For 10 crystals of two elements, we calculated the mean nearest-neighbour distance and density with SevenNet-l3i5 in SevenNet, and the results are listed in the table. The mean atomic mass follows from the formula of each crystal and was not calculated.

| crystal | structure | mean nearest-neighbour distance (Å) | density (g/cm³) | mean atomic mass (u) |
|---|---|---|---|---|
| Sc2Se3 | Pnma | 2.757 | 5.1 | 65 |
| Si7Ge | Cm | 2.373 | 2.7 | 34 |
| FeNi3 | Pmmn | 2.475 | 8.8 | 58 |
| SiO2 | Ama2 | 1.624 | 2.1 | 20 |
| Zn3P2 | P4_2/nmc | 2.370 | 4.5 | 52 |
| FeNi | C2/m | 2.486 | 8.3 | 57 |
| PtRu | WC type | 2.713 | 16.6 | 148 |
| NbAs2 | C2/m | 2.631 | 7.3 | 81 |
| GaP | WC type | 2.593 | 4.8 | 50 |
| PdS2 | I4_1/amd | 2.301 | 4.3 | 57 |

A larger mean nearest-neighbour distance usually goes with a higher mean atomic mass in this table. This is a tendency, and it has exceptions. The tendency does not hold everywhere. Take GaP and PdS2: GaP has the larger mean nearest-neighbour distance, 2.593 Å against 2.301 Å, but its mean atomic mass of 50 u is lower than the 57 u of PdS2. Take Sc2Se3 and PtRu. Their mean nearest-neighbour distances are close, 2.757 Å and 2.713 Å, while their mean atomic masses are clearly apart, 65 u and 148 u.